This table lists the mean nearest-neighbour distance, formation energy and density of 10 crystals that contain titanium. All values were calculated with PBE in VASP.

| crystal | structure | mean nearest-neighbour distance (Å) | formation energy (eV/atom) | density (g/cm³) |
|---|---|---|---|---|
| CsTi2P2 | I4/mmm | 2.74 | -0.81 | 3.604 |
| BaTiS3 | Amm2 | 2.52 | -1.62 | 4.055 |
| TiAl3N4 | P-43m | 1.93 | -1.22 | 3.444 |
| Ti3Te4 | C2/m | 2.76 | -0.72 | 6.404 |
| Zr2TiAl | R-3m | 2.94 | -0.17 | 5.362 |
| ZrTiSi2O8 | P321 | 1.72 | -2.94 | 2.254 |
| TiSO | half-Heusler | 2.39 | -1.37 | 3.808 |
| TiRu3CN3 | P3m1 | 2.01 | 0.18 | 8.082 |
| Ti6BiSb | P-6m2 | 2.88 | -0.22 | 7.029 |
| Zr3Ti4MoSi8 | Pmm2 | 2.61 | -0.45 | 5.045 |

Compare the density with the formation energy. On the whole, a higher density comes with a higher formation energy. The tendency does not always hold. For BaTiS3 the density is 4.055 g/cm³, for CsTi2P2 it is 3.604 g/cm³. The formation energy of BaTiS3 is -1.62 eV/atom, which is lower than the -0.81 eV/atom of CsTi2P2. Of all crystals here, TiRu3CN3 has the highest formation energy: 0.18 eV/atom. ZrTiSi2O8 has the lowest formation energy: -2.94 eV/atom.